I ran LDA calculations in SIESTA on 14 films that contain gold to get their surface energy and mean nearest-neighbour distance. The table gives the results.

```json
[
  {"crystal": "Y3Au2(100)", "crystal structure": "P4/mbm", "film": "8.0 Å", "surface energy (J/m²)": 1.6, "mean nearest-neighbour distance (Å)": 2.8706},
  {"crystal": "Ag3Au2(10-11)", "crystal structure": "R-3m", "film": "9.9 Å", "surface energy (J/m²)": 1.6, "mean nearest-neighbour distance (Å)": 2.7921},
  {"crystal": "InAgAu(11-20)", "crystal structure": "R3m", "film": "6.2 Å", "surface energy (J/m²)": 1.0, "mean nearest-neighbour distance (Å)": 2.7586},
  {"crystal": "Ca2Au2Pb(100)", "crystal structure": "P4/mbm", "film": "7.9 Å", "surface energy (J/m²)": 1.2, "mean nearest-neighbour distance (Å)": 2.9251},
  {"crystal": "MnAu2(001)", "crystal structure": "I4/mmm", "film": "4.3 Å", "surface energy (J/m²)": 2.0, "mean nearest-neighbour distance (Å)": 2.7277},
  {"crystal": "Cu2AuSn3(110)", "crystal structure": "C2/m", "film": "8.2 Å", "surface energy (J/m²)": 1.2, "mean nearest-neighbour distance (Å)": 2.5903},
  {"crystal": "AuPd(110)", "crystal structure": "P4/mmm", "film": "10.0 Å", "surface energy (J/m²)": 2.0, "mean nearest-neighbour distance (Å)": 2.7555},
  {"crystal": "AuGe2(311)", "crystal structure": "fluorite", "film": "3.7 Å", "surface energy (J/m²)": 1.0, "mean nearest-neighbour distance (Å)": 2.4596},
  {"crystal": "MgAu(110)", "crystal structure": "CsCl type", "film": "4.6 Å", "surface energy (J/m²)": 1.3, "mean nearest-neighbour distance (Å)": 2.7707},
  {"crystal": "Zr2AuIrSn2(11-20)", "crystal structure": "R3m", "film": "4.5 Å", "surface energy (J/m²)": 1.9, "mean nearest-neighbour distance (Å)": 2.6158},
  {"crystal": "CuAuSn(001)", "crystal structure": "I4/mmm", "film": "6.4 Å", "surface energy (J/m²)": 1.0, "mean nearest-neighbour distance (Å)": 2.6927},
  {"crystal": "AuPt(11-20)", "crystal structure": "WC type", "film": "9.7 Å", "surface energy (J/m²)": 2.2, "mean nearest-neighbour distance (Å)": 2.6763},
  {"crystal": "AuSn(11-20)", "crystal structure": "NiAs type", "film": "6.5 Å", "surface energy (J/m²)": 1.1, "mean nearest-neighbour distance (Å)": 2.7953},
  {"crystal": "Cu3Au(111)", "crystal structure": "Cu3Au type", "film": "8.6 Å", "surface energy (J/m²)": 1.9, "mean nearest-neighbour distance (Å)": 2.5456}
]
```

I see no clear relation between the mean nearest-neighbour distance and the surface energy in this table.